Point defects in crystals that contain zirconium and their outward shift of the neighbours and maximum shift of a host atom

The following table contains calculated values: the outward shift of the neighbours and maximum shift of a host atom of 17 point defects in crystals that contain zirconium, obtained with MACE-MPA-0+D3(BJ) in MACE.

```
crystal,crystal structure,defect,mean outward shift of neighbours (Å),max. shift of a host atom (Å)
Ba2ZrSnO6,Fm-3m,"Sn-on-Zr antisite, cell of 40 atoms",-0.021,0.02
ZrHfSiGeO8,I-4,"Zr-on-Hf antisite, cell of 48 atoms",0.021,0.02
Zr4BrN4Cl3,–,"Br-on-Cl antisite (site 2 of 2), sheet, cell of 36 atoms",0.008,0.04
ZrHfSeS3,P3m1,"Se-on-S antisite (site 3 of 3), cell of 24 atoms",0.032,0.04
ZrNCl,R-3m,"Cl vacancy, cell of 23 atoms",-0.006,0.08
Zr2SiGeO8,Cmm2,"Zr vacancy (site 2 of 2), cell of 23 atoms",0.083,0.12
ZrSO,P4/nmm,"S vacancy, cell of 47 atoms",-0.041,0.15
ZrHfO4,Cmmm,"O vacancy (next to 2 Hf and 1 Zr), cell of 23 atoms",0.149,0.18
Zr3HfO8,Pmm2,"Zr vacancy (site 1 of 2), cell of 23 atoms",0.174,0.22
ZrHfTeO3,–,"Zr vacancy, sheet, cell of 23 atoms",0.139,0.30
ZrTiPb2O6,Pmm2,"O vacancy (next to 2 Zr), cell of 29 atoms",0.016,0.32
ZrGeO4,I4_1/a,"O vacancy, cell of 23 atoms",-0.318,0.32
ZrGeSn2O8,I-4,"Sn vacancy (4-fold site), cell of 23 atoms",0.094,0.67
ThZrTiO6,Cm,"Th vacancy, cell of 35 atoms",0.321,0.70
ZrSiC2,R3m,"Si vacancy, cell of 27 atoms",0.639,0.74
ZrHf2SeS5,P3m1,"Zr vacancy, cell of 35 atoms",0.024,0.88
ZrHfTi2Se8,Pm,"Ti vacancy (site 1 of 2), cell of 23 atoms",-0.068,0.89
```

The outward shift of the neighbours does not follow the maximum shift of a host atom in any evident way here.